# Maximum shift of a host atom, defect formation energy and outward shift of the neighbours of point defects in crystals that contain germanium

Below are 11 point defects in crystals that contain germanium, each with its maximum shift of a host atom, defect formation energy and outward shift of the neighbours as calculated with PET-OMat-S in UPET.

```
crystal,crystal structure,defect,max. shift of a host atom (Å),defect formation energy (eV),mean outward shift of neighbours (Å)
Si3Ge3C2,R3m,"Si-on-Ge antisite (next to 4 Si), cell of 32 atoms",0.035,-0.3,-0.03
Si3GeC2,Cmc2_1,"Ge vacancy, cell of 23 atoms",0.378,1.1,-0.22
Mg2GeSnO6,R3,"Sn-on-Ge antisite, cell of 40 atoms",0.165,0.3,0.12
SiGe2,P3m1,"Si-on-Ge antisite (site 8 of 8), cell of 36 atoms",0.042,0.0,-0.04
Si3Ge3N8,R3,"Si vacancy, cell of 27 atoms",0.342,9.7,0.19
Ti8Si7Ge,Pmmm,"Si vacancy (site 2 of 5), cell of 31 atoms",0.092,1.7,-0.01
Si2Ge3Sn,P3m1,"Ge vacancy (next to 4 Si), cell of 23 atoms",2.034,2.5,-0.62
Si6Ge7Sn,R3,"Sn-on-Si antisite (site 1 of 2), cell of 28 atoms",0.184,0.3,0.18
BeGeAsP,Pm,"Be-on-Ge antisite (site 2 of 2), cell of 32 atoms",0.205,0.3,-0.17
GeSn,P3m1,"Sn-on-Ge antisite (site 1 of 3), cell of 24 atoms",0.169,-0.1,0.12
Si2GeC,Pmm2,"Si vacancy (next to 2 C), cell of 31 atoms",0.549,1.6,0.29
```

No clear link between the defect formation energy and the outward shift of the neighbours shows up in these rows. The outward shift of the neighbours ranges from -0.62 Å for the Ge vacancy in Si2Ge3Sn up to 0.29 Å for the Si vacancy in Si2GeC.

Neutral defects only, with atoms exchanged with the pure elements.